### A table of c-axis phonon-limited resistivity at 300 K, volume per atom and maximum zone-centre phonon frequency without LO shift for crystals of space group P-3m1 that contain tungsten

We calculated the c-axis phonon-limited resistivity at 300 K, volume per atom and maximum zone-centre phonon frequency without LO shift for 6 crystals of space group P-3m1 that contain tungsten, using PBEsol in the unnamed plane-wave code, and collected the results in the table that follows.

\begin{tabular}{lrrr}
\hline
crystal & c-axis phonon-limited resistivity at 300 K (μΩ cm) & volume per atom (Å³) & max. phonon at Γ, no LO shift (cm⁻¹) \\
\hline
VWC2 & 28 & 9.772 & 704.0 \\
WMo3N4 & 47 & 9.850 & 610.3 \\
TiAlWC & 182 & 13.243 & 690.0 \\
W2Mo & 5 & 15.578 & 230.8 \\
NbW2 & 4 & 16.178 & 240.5 \\
TaW2 & 4 & 16.205 & 193.5 \\
\hline
\end{tabular}

On the whole, the higher the c-axis phonon-limited resistivity at 300 K, the smaller the volume per atom, as a rule rather than without fail. An exception is TiAlWC: its c-axis phonon-limited resistivity at 300 K is higher than that of VWC2 (182 μΩ cm against 28 μΩ cm), yet its volume per atom is larger (13.243 Å³ against 9.772 Å³).